**A look at band gap, density and volume per atom in crystals that contain sulfur**

For 13 crystals that contain sulfur, we calculated the band gap, density and volume per atom. The calculations used r2SCAN+rVV10 and were carried out in VASP 6.6.1.

```
crystal    structure  band gap (eV)  density (g/cm³)  volume per atom (Å³)
Na8SO3         Pm-3m           2.47             2.31                15.843
WS2        CdI2 type           0.00             7.59                18.087
Ca2SO         P4/mmm           2.72             2.82                18.846
Mo2TeS3         P3m1           0.28             5.84                19.710
CdHgS2        P4/mmm           0.00             7.63                20.514
ReTeS         P6_3mc           0.00             9.18                20.857
Ge2SeS        P2_1/c           1.11             4.74                22.424
ZrHfS4          P2/m           1.22             4.89                22.536
ZrMoTe2S2      P-6m2           0.00             6.19                22.634
GeSnSeS       P2_1/m           1.01             5.17                24.277
SnS           Cmc2_1           1.07             5.07                24.676
Nb3WTe7S          Pm           0.00             7.49                25.655
InS             R-3m           1.17             4.61                26.436
```

Split the table in two. The 4 crystals that contain tellurium average 0.07 eV in band gap, and the remaining ones average 1.20 eV. In most cases, the crystals with the higher density show the smaller band gap. The tendency does not hold for Ca2SO and Na8SO3. Of the two, Ca2SO has the higher density, at 2.82 g/cm³ compared with 2.31 g/cm³. But its band gap of 2.72 eV is larger than the 2.47 eV of Na8SO3.